This table contains Poisson's ratio and elastic constant C13 of 6 crystals of space group P3m1 that contain selenium, computed at the PET-OMat-S level with UPET 0.3.1.

```
crystal      Poisson's ratio  C13 (GPa)
MgHgSe2               0.3449       28.9
MgHgTeSe              0.3358       22.6
BeCd5Te4Se2           0.3315       26.7
ZnHgSe2               0.3254       31.3
Zn4Se3S               0.2911       32.2
Zn2BeSe2S             0.2875       36.2
```

Of the listed crystals, MgHgSe2 has the highest Poisson's ratio, at 0.3449, and Zn2BeSe2S the lowest, at 0.2875. In general, the Poisson's ratio is lower where the elastic constant C13 is higher. One exception is given by MgHgSe2 and MgHgTeSe, with values of elastic constant C13 of 28.9 GPa and 22.6 GPa and values of Poisson's ratio of 0.3449 and 0.3358. Here the crystal with the higher elastic constant C13, MgHgSe2, has the higher Poisson's ratio. The 3 crystals that contain zinc have a mean Poisson's ratio of 0.3013, against 0.3374 for the remaining crystals.